Films with (100) faces compared by ionisation energy and band gap

For 12 films with (100) faces we calculated ionisation energy and band gap with PBE+D4, using VASP, and collected the results in the table. The crystal structures had been relaxed with PBE before these calculations.

\begin{tabular}{lrrrr}
\hline
crystal & crystal structure & film & ionisation energy (eV) & band gap (eV) \\
\hline
KAlClF3(100) & – & 7 Å, Cl at the surface & 7.8 & 5.13 \\
KAlF4(100) & – & 7 Å, F at the surface & 9.1 & 6.37 \\
Mg5TeSe3S(100) & Imm2 & 8.6 Å & 5.5 & 2.02 \\
CaMgH4(100) & P2\_1/m & 5.8 Å & 5.7 & 2.80 \\
In2Se3(100) & Imm2 & 6.2 Å & 5.7 & 1.41 \\
MgSiO3(100) & C2/m & 18.8 Å & 7.7 & 4.38 \\
Al2O3(100) & C2/m & 17.4 Å & 6.8 & 4.29 \\
KAlHF3(100) & – & 7 Å, H at the surface & 7.2 & 5.58 \\
InHO2(100) & Pmn2\_1 & 6.7 Å & 6.7 & 1.58 \\
KAlBrF3(100) & – & 7 Å, Br at the surface & 7.0 & 4.44 \\
Ga2O3(100) & C2/m & 12.1 Å & 7.0 & 1.98 \\
Zn2CdSeS2(100) & Imm2 & 6.0 Å & 5.8 & 1.88 \\
\hline
\end{tabular}

The ionisation energy ranges from 5.5 eV for Mg5TeSe3S(100) up to 9.1 eV for KAlF4(100). There is a tendency for the ionisation energy to be higher in crystals whose band gap is larger. An exception appears with Mg5TeSe3S(100) (band gap 2.02 eV, ionisation energy 5.5 eV) and InHO2(100) (band gap 1.58 eV, ionisation energy 6.7 eV): the crystal with the larger band gap, Mg5TeSe3S(100), has the lower ionisation energy. A mean ionisation energy of 5.7 eV holds for the 3 crystals that contain selenium, compared with 7.2 eV for the others.